The transverse speed of sound, maximum atomic spin moment and elastic constant C44 of crystals of two elements

Listed below are the transverse speed of sound, maximum atomic spin moment and elastic constant C44 of 7 crystals of two elements, each of them calculated at the PBEsol level with GPAW.

| crystal | structure | transverse speed of sound (km/s) | max. spin moment of an atom (μB) | C44 (GPa) |
|---|---|---|---|---|
| FeB2 | P6/mmm | 4.9 | 0.6 | 142.76 |
| NiO | R-3m | 3.3 | 1.3 | 104.19 |
| MnTe | zinc blende | 1.4 | 4.2 | 13.77 |
| CrAu3 | Cu3Au type | 1.4 | 3.5 | 43.82 |
| Co3Mo | Cu3Au type | 4.0 | 0.2 | 194.64 |
| HfCo3 | Cu3Au type | 2.7 | 1.0 | 118.69 |
| CoAg | P4/nmm | 2.3 | 1.7 | 68.73 |

Broadly speaking, the transverse speed of sound falls as the maximum atomic spin moment rises in this set, so that crystals with a larger maximum atomic spin moment mostly show a lower transverse speed of sound. The comparison between FeB2 and Co3Mo does not fit this picture. The maximum atomic spin moment of FeB2 is 0.6 μB, larger than the 0.2 μB of Co3Mo, but the transverse speed of sound of FeB2 is higher, at 4.9 km/s compared with 4.0 km/s.